The densities of states near the Fermi level shown below were not measured but calculated, with r2SCAN+rVV10 in VASP 6.6.1, for 12 crystals of space group P-6m2. The geometry of each crystal was taken from a previous relaxation, which used r2SCAN as its method. We should keep in mind that the mean atomic mass is fixed by the formula and is therefore not a calculated result.

| crystal | mean atomic mass (u) | DOS within 0.2 eV of the Fermi level (states/eV per atom) |
|---|---|---|
| Ag3Au3Sn2 | 144.0 | 0.26 |
| PtRu7 | 112.8 | 0.83 |
| NbRh6Mo | 100.8 | 0.69 |
| Ta2WN3 | 98.0 | 0.36 |
| CoRu7 | 95.8 | 0.84 |
| Mg2Cd3Ag3 | 88.7 | 0.30 |
| Cu7Ir | 79.6 | 0.41 |
| NbNi6Mo | 67.6 | 0.66 |
| AlMo4SiN2 | 58.4 | 0.82 |
| Zr4AlSiN2 | 56.0 | 0.37 |
| In2CdGeO6 | 51.1 | 0.07 |
| Ti4AlSiN2 | 34.3 | 0.44 |

For these crystals, the density of states near the Fermi level varies without any clear link to the mean atomic mass. If we separate the crystals that contain molybdenum from the others, we find a mean density of states near the Fermi level of 0.72 states/eV per atom for these 3 and 0.43 states/eV per atom for the remaining ones. Reading down the column, we find that the density of states near the Fermi level is highest for CoRu7, at 0.84 states/eV per atom, and lowest for In2CdGeO6, at 0.07 states/eV per atom.